Films with (10-10) faces: band gap and electron affinity

The table below lists the band gap and electron affinity of 11 films with (10-10) faces, calculated with AM05 in SIESTA 5.4.2. The crystal structures had been relaxed with PBEsol beforehand.

| crystal | crystal structure | film | band gap (eV) | electron affinity (eV) |
|---|---|---|---|---|
| GaP(10-10) | – | 10 Å, P at the surface | 1.4 | 3.7 |
| Ga3AsP2(10-10) | – | 10 Å, As at the surface | 1.0 | 3.7 |
| AlP(10-10) | wurtzite | 6.7 Å | 1.8 | 3.8 |
| Ga3P2N(10-10) | – | 10 Å, N at the surface | 0.9 | 4.0 |
| SiGe(10-10) | wurtzite | 6.8 Å, H-capped | 1.1 | 3.3 |
| BeO(10-10) | wurtzite | 7.0 Å | 6.1 | 1.3 |
| AlSb(10-10) | wurtzite | 15.0 Å | 1.0 | 3.6 |
| BP(10-10) | wurtzite | 11.0 Å | 0.5 | 4.3 |
| CrF3(10-10) | R-3c | 7.1 Å | 0.3 | 5.9 |
| AlAs(10-10) | wurtzite | 10.4 Å | 1.6 | 3.6 |
| In6SbAs3P2(10-10) | P31m | 6.4 Å | 1.0 | 4.0 |

The band gap was largest for BeO(10-10) (6.1 eV) and smallest for CrF3(10-10) (0.3 eV). As a rule, where the band gap was larger, the electron affinity was smaller. The trend did not hold for AlP(10-10) compared with AlSb(10-10). Although AlP(10-10) had the larger band gap (1.8 eV versus 1.0 eV), its electron affinity (3.8 eV) was larger than that of AlSb(10-10) (3.6 eV).